What follows are calculated lattice parameter a and density for 8 crystals of space group P6_3mc that contain sulfur. I did the calculations in MACE at the MACE-MPA-0+D3(BJ) level.

```
crystal   a (Å)  density (g/cm³)
MgS      3.9989            2.091
Al2SeS   3.6256            2.937
GaS      3.5836            3.828
Ga2SeS   3.6753            4.401
SnS2     3.6574            4.562
In2SeS   3.9580            4.913
SnSeS    3.7207            5.328
WSeS     3.2131            8.388
```

In this table, lattice parameter a does not follow density in any consistent direction. For the series Al2SeS 3.6256 Å, Ga2SeS 3.6753 Å, In2SeS 3.9580 Å, the lattice parameter a increases at each step down the group.